We start with 8 crystals that contain tellurium. Their band gaps were calculated with HSE06 in VASP, and the table shows the results. Before these calculations, the structures had been relaxed with another method, r2SCAN. The mean atomic mass, by contrast, is not a result of the calculations. It can be found from the formula.

| crystal | band gap (eV) | mean atomic mass (u) |
|---|---|---|
| AgBiTe2 (P4/mmm) | 0.000 | 143.01 |
| Cs2TiAg2Te4 (P4_2/mcm) | 1.601 | 115.54 |
| Zn2CdTe3 (P3m1) | 1.748 | 104.33 |
| Ga4Te2SeS3 (Cm) | 2.899 | 70.92 |
| Li2CdGeTe4 (I-42m) | 1.531 | 88.66 |
| In2TeS4 (I4/m) | 2.443 | 69.35 |
| GaAuTe2 (P-3m1) | 0.000 | 130.47 |
| Ag4TeSe3S2 (Cm) | 0.000 | 86.01 |

Crystals with a higher mean atomic mass tend to have a smaller band gap, although the trend is not strict. Not every pair follows this pattern. Compare Cs2TiAg2Te4 and Ag4TeSe3S2: Cs2TiAg2Te4 has the higher mean atomic mass, 115.54 u to 86.01 u, and still its band gap, 1.601 eV, is larger than the 0.000 eV of Ag4TeSe3S2. Taking the mean band gap of the 3 crystals that contain silver gives 0.534 eV, and the same mean for all the others gives 1.724 eV.